This table holds calculated maximum gap near the Fermi level and maximum atomic spin moment for 8 point defects in crystals that contain lithium, obtained with PBE in SIESTA 5.4.2.

| crystal | crystal structure | defect | max. gap near the Fermi level (eV) | max. spin moment of an atom (μB) |
|---|---|---|---|---|
| Li2MgPbP2O8 | P-3 | 4.17% N | 3.057 | 0.77 |
| LiAgCl2 | Pmn2_1 | Cl interstitial, +0.5% biaxial strain in the (001) plane, cell of 33 atoms | 2.462 | 0.19 |
| NaLiNb2O6 | R3 | Li-on-Nb antisite (site 2 of 2), cell of 40 atoms | 2.057 | 0.78 |
| Li2PNO6 | R32 | 25% Pt | 0.495 | 0.89 |
| LiCrAsBr | P3m1 | Cr-on-Li antisite, cell of 36 atoms | 0.273 | 3.99 |
| Na2LiRh3O6 | C2/m | F-doped, cell of 36 atoms | 0.244 | 0.49 |
| LiTaO3 | R-3 | 12.5% W | 3.497 | 0.63 |
| Na4Li2MnCl8 | I4/mmm | close pair of Br dopants, cell of 30 atoms | 2.580 | 4.53 |

Across the table, the maximum gap near the Fermi level gave no clear indication of the maximum atomic spin moment.